### Calculated Young's modulus, bulk modulus and mean nearest-neighbour distance for a set of crystals with the Heusler structure

The table below collects the Young's modulus, bulk modulus and mean nearest-neighbour distance of 13 crystals with the Heusler structure, all of which were calculated at the r2SCAN level with GPAW.

| crystal | Young's modulus (GPa) | bulk modulus (GPa) | mean nearest-neighbour distance (Å) |
|---|---|---|---|
| LiIr2Si | 345.6 | 248 | 2.5064 |
| NbAlRu2 | 339.0 | 247 | 2.6678 |
| LiCo2Si | 326.3 | 194 | 2.3529 |
| Hf2CoPd | 136.3 | 156 | 2.8154 |
| MnPd2Sn | 93.2 | 141 | 2.7722 |
| LiGa2Co | 153.6 | 122 | 2.5219 |
| LiGa2Pt | 99.2 | 117 | 2.6465 |
| LiGa2Ni | 143.3 | 111 | 2.5322 |
| LiSc2Rh | 76.5 | 90 | 2.8391 |
| Mg2MnIn | 47.0 | 49 | 2.9740 |
| Li2CdSi | 46.6 | 45 | 2.7362 |
| NaLi2P | 72.6 | 41 | 2.7034 |
| Li2InAg | 49.5 | 40 | 2.8002 |

The mean nearest-neighbour distance spans the range from 2.3529 Å for LiCo2Si to 2.9740 Å for Mg2MnIn. On the whole, the mean nearest-neighbour distance and the Young's modulus move in opposite directions: where the mean nearest-neighbour distance is larger, the Young's modulus is usually lower. One pair that goes against it is Hf2CoPd and NaLi2P. Although Hf2CoPd has the larger mean nearest-neighbour distance, 2.8154 Å compared with 2.7034 Å, its Young's modulus of 136.3 GPa is higher than the 72.6 GPa of NaLi2P. Although the mean nearest-neighbour distances of LiIr2Si (2.5064 Å) and LiGa2Co (2.5219 Å) are almost equal, their Young's moduli differ markedly, at 345.6 GPa and 153.6 GPa.